The volume per atom, maximum atomic spin moment and formation energy shown in the table for 10 crystals that contain strontium are not measured but computed, using PBE+U as implemented in VASP. The column for mean atomic mass stands apart from the rest, because it is determined by the formula rather than obtained from the calculations.

```
crystal,volume per atom (Å³),mean atomic mass (u),max. spin moment of an atom (μB),formation energy (eV/atom)
SrEuP2 (P-62m),28.0,75.4,6.72,-1.084
SrGd2FeS5 (I4/mcm),21.9,68.7,6.88,-1.902
Sr2CoSn2O7 (P-42_1m),17.2,48.6,2.67,-2.275
NaSrMnO3 (Cmce),15.7,35.6,3.89,-2.205
SrCo2Si2O8 (C2),14.7,30.0,3.07,-2.519
Sr3MnGe5O14 (P321),14.0,39.3,4.61,-2.528
Sr4Mg3NiF16 (Cm),13.9,32.8,1.85,-3.841
Sr3Cr2Ge4O14 (P1),13.8,38.3,2.86,-2.444
SrTa4V2O16 (Amm2),12.6,50.8,0.00,-3.029
Ba3SrV4O12 (Pmmm),12.5,44.8,1.19,-2.857
```

Of all the crystals in the table, SrEuP2 has the highest formation energy, at −1.084 eV/atom, whereas Sr4Mg3NiF16 has the lowest formation energy, at −3.841 eV/atom. If we order the crystals by formation energy, we see that those with a higher formation energy mostly also have a larger volume per atom, though not in every case. Compare Sr3Cr2Ge4O14 with Sr3MnGe5O14: Sr3Cr2Ge4O14 has the higher formation energy, −2.444 eV/atom against −2.528 eV/atom, while its volume per atom of 13.8 Å³ is smaller than the 14.0 Å³ of Sr3MnGe5O14.